**Results for crystals that contain lanthanum: entropy at 298 K and Debye temperature**

Each of the 15 crystals that contain lanthanum in the table has been treated with PBEsol in VASP 6.6.1, and the entropy at 298 K and Debye temperature given there are the results of these calculations.

```
crystal	structure	entropy at 298 K (J/(K·mol of atoms))	elastic Debye temperature (K)
LaAs	rock salt	38.81	282.15
La4P3Se	Pm-3m	34.54	317.11
LaCo2Si2	I4/mmm	26.77	456.22
LaOs2Si2	I4/mmm	30.13	353.22
CaLa3	Cu3Au type	52.81	168.68
La2BiSb	P4/mmm	45.19	204.65
NaLaS2	R-3m	33.84	289.93
LaRu3B2	P6/mmm	27.66	461.61
La4SeS3	Pm-3m	34.78	299.20
LaYRu4Si4	Cmmm	26.86	428.42
La4PSe3	Pm-3m	37.79	282.05
SrLa	P4/mmm	55.93	134.99
La4SbP3	Pm-3m	36.31	293.12
La4SbAs3	Pm-3m	40.26	263.85
LaScP2	P4/mmm	30.96	392.95
```

No crystal in the table exceeds LaRu3B2 in Debye temperature (461.61 K), and none falls below SrLa (134.99 K). The table shows a general tendency for the entropy at 298 K to decrease with increasing Debye temperature, even if individual crystals depart from it. Counter to this trend, the Debye temperature of La4SeS3 (299.20 K) is higher than that of NaLaS2 (289.93 K), and yet the entropy at 298 K of La4SeS3 (34.78 J/(K·mol of atoms)) is higher than that of NaLaS2 (33.84 J/(K·mol of atoms)). Averaged over the 3 crystals that contain silicon, the Debye temperature is 412.62 K, whereas the others average 282.52 K.